### Calculated formation energy and mean nearest-neighbour distance for crystals that contain molybdenum

Each row of the table is one of 9 crystals that contain molybdenum, and the columns give the formation energy and mean nearest-neighbour distance. These numbers were not measured but calculated, with PW91 in Quantum ESPRESSO 7.5.

```
crystal            formation energy (eV/atom)  mean nearest-neighbour distance (Å)
TaNbMo (P3m1)                          -0.083                                 2.78
TaWMo (P3m1)                           -0.098                                 2.77
TaVMo (P3m1)                           -0.059                                 2.69
Mo2Si3Ge (Amm2)                        -0.340                                 2.62
TiMoSi2 (Pmmm)                         -0.317                                 2.57
ZrMoC2 (P-6m2)                         -0.457                                 2.22
NbMoN2 (P-3m1)                         -0.756                                 2.20
TiNb2MoN4 (P-3m1)                      -1.011                                 2.18
HfMoN (P3m1)                           -0.807                                 2.17
```

Of all the crystals in the table, TaNbMo has the largest mean nearest-neighbour distance, at 2.78 Å, and HfMoN has the smallest mean nearest-neighbour distance, at 2.17 Å. As a rule, crystals with a larger mean nearest-neighbour distance also have a higher formation energy, though the rule does not hold in every case. We can see an exception when we compare TaNbMo with TaVMo. TaNbMo has the larger mean nearest-neighbour distance (2.78 Å against 2.69 Å), and yet its formation energy of -0.083 eV/atom is lower than the -0.059 eV/atom of TaVMo.